### Computed minimum direct gap and effective electron mass of selected crystals of three elements

Calculations with LDA in SIESTA provide the minimum direct gap and effective electron mass of the 9 crystals of three elements compiled below. Before these calculations, all structures were relaxed with PBE+D3(BJ). The mean atomic mass follows from the formula alone and was not calculated.

```
crystal   structure  minimum direct gap (eV)  electron mass (mₑ)  mean atomic mass (u)
ScB5N6          R32                    2.275                0.67                  15.3
MoSeS           R3m                    1.655                0.59                  69.0
Hf4SeS7        P3m1                    0.770                0.48                  84.8
AuBiCl4        Cmmm                    0.908                0.45                  91.3
WSeS            R3m                    1.831                0.49                  98.3
W2TeS3         Imm2                    0.801                0.43                  98.6
AuBiBr4        Cmmm                    0.526                0.32                 120.9
Bi4Te3S3         Cm                    0.452                0.33                 131.5
BiSeI          Pnma                    1.342                0.25                 138.3
```

Crystals with a larger minimum direct gap tend to have a larger effective electron mass. The tendency does not hold for BiSeI relative to Hf4SeS7: with 1.342 eV against 0.770 eV, BiSeI has the larger minimum direct gap, but its effective electron mass of 0.25 mₑ is smaller than that of Hf4SeS7, 0.48 mₑ.